**Table of minimum direct gaps for crystals of three elements**

Here we collect calculated minimum direct gaps for 11 crystals of three elements. The calculations used G0W0@PBEsol and were run in VASP 6.6.1. We took the structures as relaxed with PBE+D3(BJ) and did not relax them again. Unlike the other columns, the mean atomic mass follows from the chemical formula and needs no calculation.

```
crystal  structure  mean atomic mass (u)  minimum direct gap (eV)
WTeSe        P-6m2                130.14                      1.1
CdHgCl4      P-4m2                 75.80                      3.3
MoTeS           Cm                 85.20                      1.2
WSeS         P-6m2                 98.29                      1.5
BiClO       P4/nmm                 86.81                      3.8
BeIBr         Ima2                 71.94                      6.4
BeBrCl        Ima2                 41.46                      8.3
W2TeSe3     Pmn2_1                122.03                      1.1
YTeCl       P6_3mc                 83.99                      3.0
W2SeS3        P3m1                 90.47                      1.9
Ge2CO2       I-4m2                 37.85                      2.8
```

The 4 crystals that contain selenium have a mean minimum direct gap of 1.4 eV, compared with 4.1 eV for the others. The minimum direct gap and the mean atomic mass tend to move in opposite directions here: a larger minimum direct gap usually comes with a lower mean atomic mass. Compare BiClO with Ge2CO2. Although BiClO has the larger minimum direct gap (3.8 eV versus 2.8 eV), its mean atomic mass of 86.81 u is higher than the 37.85 u of Ge2CO2.